Using VASP, the band gap, mean nearest-neighbour distance and formation energy of 15 crystals that contain oxygen were calculated with PBEsol. The results are set out in the table below. The column for mean atomic mass is included for comparison. It is fixed by the formula rather than obtained from the calculations.

| crystal | structure | band gap (eV) | mean nearest-neighbour distance (Å) | formation energy (eV/atom) | mean atomic mass (u) |
|---|---|---|---|---|---|
| ZnFe2Co3O8 | Imm2 | 0.0 | 1.9060 | -1.2389 | 34.42 |
| InSnO4 | I-4m2 | 0.0 | 2.0666 | -1.2904 | 49.59 |
| AlBiO3 | P-3m1 | 1.4 | 2.1344 | -1.7427 | 56.79 |
| Li8PbO6 | R-3 | 2.5 | 1.9299 | -1.7692 | 23.91 |
| MgZn2O3 | Immm | 1.6 | 2.1160 | -1.8671 | 33.84 |
| SiGe2SnO8 | Cmmm | 1.8 | 1.8611 | -1.9866 | 35.00 |
| Sr3Tc2O8 | R-3m | 0.0 | 1.9590 | -2.1378 | 44.99 |
| NaSr3IrO6 | R-3c | 0.0 | 2.1690 | -2.1852 | 52.19 |
| VPO5 | C2/c | 1.3 | 1.6111 | -2.2819 | 23.13 |
| Sr2Ti2Sb2OF2 | I4/mmm | 0.0 | 2.4069 | -2.2960 | 63.17 |
| SrHfCuO4 | I4mm | 0.0 | 2.0464 | -2.4806 | 56.24 |
| HfSi2GeO8 | C222 | 3.5 | 1.8188 | -2.5984 | 36.27 |
| Sr2HfRuO6 | P4/mmm | 0.0 | 2.1477 | -2.6691 | 55.08 |
| Mg4TiSnO8 | F-43m | 3.0 | 1.9468 | -2.6717 | 27.98 |
| KNaTaNbO6 | R3m | 2.1 | 2.0858 | -2.6736 | 43.19 |

- Looking down the column for mean nearest-neighbour distance, we find the largest value for Sr2Ti2Sb2OF2 (2.4069 Å) and the smallest for VPO5 (1.6111 Å).
- There is a tendency for mean atomic mass and mean nearest-neighbour distance to go together: a higher mean atomic mass generally comes with a larger mean nearest-neighbour distance.
- An exception is Sr3Tc2O8: its mean atomic mass is higher than that of MgZn2O3 (44.99 u against 33.84 u), yet its mean nearest-neighbour distance is smaller (1.9590 Å against 2.1160 Å).